A look at electronic permittivity and band gap across crystals that contain sulfur

We calculated electronic permittivity and band gap for 9 crystals that contain sulfur with SG4, using VASP 6.6.1, and put the results in the table below. The atomic positions and cells were relaxed with r2SCAN first. The mean atomic mass follows directly from the chemical formula, so no calculation was needed for it.

| crystal | structure | electronic relative permittivity | band gap (eV) | mean atomic mass (u) |
|---|---|---|---|---|
| Na2LiTaSe3S | Cm | 2.67 | 2.771 | 62.86 |
| Li3TaSe3S | R3m | 3.27 | 2.754 | 58.84 |
| Mg3ZnSe2S2 | C2 | 4.94 | 2.454 | 45.04 |
| Na3TaSe3S | R3m | 2.44 | 2.836 | 64.86 |
| MgZn3Se2S2 | C2 | 6.04 | 1.857 | 55.31 |
| Mg2SeS | I-42d | 4.48 | 2.783 | 39.91 |
| NaLi2TaSe3S | Cm | 2.95 | 2.730 | 60.85 |
| Zn2SeS | I-42d | 6.69 | 1.595 | 60.45 |
| MgZnSeS | Cc | 5.45 | 2.184 | 50.18 |

Crystals with a larger band gap mostly have a lower electronic permittivity. Mg2SeS and NaLi2TaSe3S don't follow the trend. The band gap of Mg2SeS is 2.783 eV, that of NaLi2TaSe3S 2.730 eV, yet Mg2SeS has the higher electronic permittivity: 4.48 against 2.95. The range of electronic permittivity runs from 2.44 for Na3TaSe3S up to 6.69 for Zn2SeS.